Here are 11 crystals of space group Pmm2 with their density and mean nearest-neighbour distance. These values come from r2SCAN calculations run in VASP. The mean atomic mass is listed for reference. It is fixed by the composition, not computed.

| crystal | density (g/cm³) | mean atomic mass (u) | mean nearest-neighbour distance (Å) |
|---|---|---|---|
| Au2SnBi2Sb | 10.623 | 175.4 | 2.961 |
| Au2Pd2SnSb | 10.924 | 141.2 | 2.670 |
| Al2Ga2BiSb3 | 5.331 | 96.0 | 2.676 |
| Si5Pb3 | 5.898 | 95.3 | 2.501 |
| AlIn2BSb4 | 5.397 | 94.3 | 2.540 |
| Fe3CoNi5Pt3 | 12.447 | 92.1 | 2.543 |
| Ta3NbN4 | 13.483 | 86.5 | 2.207 |
| TaSiSnC | 8.357 | 84.9 | 2.135 |
| SiGeSn | 4.756 | 73.1 | 2.512 |
| TiNiCu6 | 8.482 | 61.0 | 2.499 |
| Al2Ni2Cu3Ag | 7.829 | 58.7 | 2.532 |

In this set, Ta3NbN4 has the highest density, 13.483 g/cm³, and SiGeSn the lowest, 4.756 g/cm³. For these crystals, knowing the mean atomic mass doesn't tell you much about the density. Splitting the table helps here: 3 crystals contain aluminium, with a mean density of 6.186 g/cm³, while the others average 9.371 g/cm³. With a mean atomic mass of 86.5 u for Ta3NbN4 and 84.9 u for TaSiSnC, the two are close in that respect, yet the density is quite different (13.483 g/cm³ versus 8.357 g/cm³).